In a series of VASP calculations with RPBE, the density of states near the Fermi level and Fermi velocity were determined for 11 crystals of two elements, and the table summarizes the outcome. The structures used here were not relaxed in the present calculations but had previously been relaxed with PBEsol. The mean atomic mass listed for each crystal follows from its formula alone and does not come from the calculations.

```
crystal               DOS within 0.2 eV of the Fermi level (states/eV per atom)  mean atomic mass (u)  mean Fermi velocity (×10⁵ m/s)
Li3As (Cu3Au type)                                                          0.5                  23.9                            4.73
V2C (CdI2 type)                                                             0.5                  38.0                            2.09
CoCu2 (I4/mmm)                                                              0.8                  62.0                            3.65
Nb2C (CdI2 type)                                                            0.5                  65.9                            3.02
CdCu3 (Pmmm)                                                                0.3                  75.8                           10.70
CoRu (CsCl type)                                                            1.6                  80.0                            3.30
HfTi3 (Imm2)                                                                1.0                  80.5                            2.68
Al2Au (antifluorite)                                                        0.3                  83.6                           10.89
W2C (CdI2 type)                                                             0.5                 126.6                            6.87
ZnAu (NiAs type)                                                            0.3                 131.2                           10.58
CuAu3 (Cu3Au type)                                                          0.3                 163.6                            8.38
```

The Fermi velocity spans a range from 2.09 ×10⁵ m/s for V2C up to 10.89 ×10⁵ m/s for Al2Au. Crystals with a higher Fermi velocity tend to have a lower density of states near the Fermi level, although the trend is not strict. One pair that departs from this trend is CoRu and V2C. Although the Fermi velocity of CoRu is higher (3.30 ×10⁵ m/s compared with 2.09 ×10⁵ m/s), its density of states near the Fermi level of 1.6 states/eV per atom is higher than the 0.5 states/eV per atom found for V2C. If only the 3 crystals that contain gold are considered, the average Fermi velocity is 9.95 ×10⁵ m/s, whereas the other crystals give an average of 4.63 ×10⁵ m/s.